**Calculated Fermi velocity and lattice parameter a for crystals of space group Immm that contain platinum**

The Fermi velocity and lattice parameter a shown here were obtained from PBE calculations in GPAW 26.7.0 for 7 crystals of space group Immm that contain platinum.

```
crystal  mean Fermi velocity (×10⁵ m/s)  a (Å)
Mn2Pt                               2.9   2.81
Pt2Ir                               3.5   2.80
Pd2Pt                               2.7   2.79
Pt2Mo                               5.0   2.78
VPt2                                4.5   2.74
Cu2Pt                               6.4   2.73
Ni2Pt                               2.7   2.67
```

The lattice parameter a ranged from 2.67 Å for Ni2Pt to 2.81 Å for Mn2Pt. No clear relation between Fermi velocity and lattice parameter a could be seen in this table.